Computed maximum atomic spin moment, gap between filled and empty levels and outward shift of the neighbours, point defects in crystals that contain sulfur

Entries: 8 point defects in crystals that contain sulfur. Columns: maximum atomic spin moment, gap between filled and empty levels and outward shift of the neighbours, as calculated with rev-vdW-DF2 in VASP.

| crystal | crystal structure | defect | max. spin moment of an atom (μB) | gap between filled and empty levels (eV) | mean outward shift of neighbours (Å) |
|---|---|---|---|---|---|
| MnNiP2S6 | C2 | Mn-on-P antisite, cell of 30 atoms | 3.925 | 0.00 | -0.04 |
| TiSnSe2S2 | P3m1 | Se vacancy (next to 3 Ti), cell of 23 atoms | 0.521 | 0.00 | 0.24 |
| SnSeS | P3m1 | Se vacancy (site 1 of 2), cell of 23 atoms | 0.014 | 0.00 | 0.02 |
| WSeS | P-6m2 | W-on-S antisite, cell of 24 atoms | 1.253 | 0.00 | -0.08 |
| WMoSeS3 | R3m | W-on-Se antisite, cell of 24 atoms | 1.195 | 0.00 | -0.09 |
| Mo2Te2SeS | P3m1 | Mo-on-Te antisite (site 1 of 2), cell of 24 atoms | 1.365 | 0.07 | -0.08 |
| NiPS3 | C2/m | Ni-on-S antisite (site 2 of 2), cell of 30 atoms | 1.023 | 0.17 | -0.28 |
| BPS4 | I222 | P vacancy, +2.4% biaxial strain in the (001) plane, cell of 35 atoms | 0.147 | 0.24 | -0.39 |

Of all entries, the Se vacancy in TiSnSe2S2 has the largest outward shift of the neighbours at 0.24 Å, while the P vacancy in BPS4 has the smallest at -0.39 Å. Crystals with a larger outward shift of the neighbours mostly have a smaller gap between filled and empty levels.

The comparison between the Mo-on-Te antisite in Mo2Te2SeS and the W-on-Se antisite in WMoSeS3 breaks the pattern. The outward shift of the neighbours is -0.08 Å for the Mo-on-Te antisite in Mo2Te2SeS and -0.09 Å for the W-on-Se antisite in WMoSeS3, but the gap between filled and empty levels of the Mo-on-Te antisite in Mo2Te2SeS, 0.07 eV, is larger than the 0.00 eV found for the W-on-Se antisite in WMoSeS3. Crystals that contain selenium, 5 in all, show a mean outward shift of the neighbours of 0.00 Å. For the others the mean is -0.24 Å.